## Calculated electron affinity, ionisation energy and band gap of films that contain arsenic

For 10 films that contain arsenic, the electron affinity, ionisation energy and band gap were calculated with rSCAN using VASP. The results are given in the table. Atomic positions and cell parameters were taken from earlier relaxations with PBEsol.

```
crystal	crystal structure	film	electron affinity (eV)	ionisation energy (eV)	band gap (eV)
Al2AsP(100)	Pmn2_1	3.9 Å	3.771	6.142	2.37
Al5As2P3(100)	Imm2	7.9 Å	4.332	5.940	1.61
AlInAs2(11-20)	R3m	8.3 Å	4.031	5.480	1.45
Ga2AsP(010)	Cm	17.6 Å	3.879	5.325	1.45
Al4GaAs5(100)	Imm2	8.0 Å	4.191	5.621	1.43
GaAs(10-10)	wurtzite	13.8 Å	3.987	5.158	1.17
Ga3Sb2As(100)	I-4m2	4.2 Å	4.070	5.041	0.97
AlIn2SbAs2(010)	Imm2	8.6 Å	4.017	4.948	0.93
B2SbAs(11-20)	R3m	7.1 Å	4.673	5.197	0.52
AlGaSbAs(11-20)	R3m	6.3 Å	4.944	5.168	0.22
```

A higher ionisation energy is mostly accompanied by a larger band gap in this table. An exception is B2SbAs(11-20): its ionisation energy is higher than that of GaAs(10-10) (5.197 eV against 5.158 eV), yet its band gap is smaller (0.52 eV against 1.17 eV).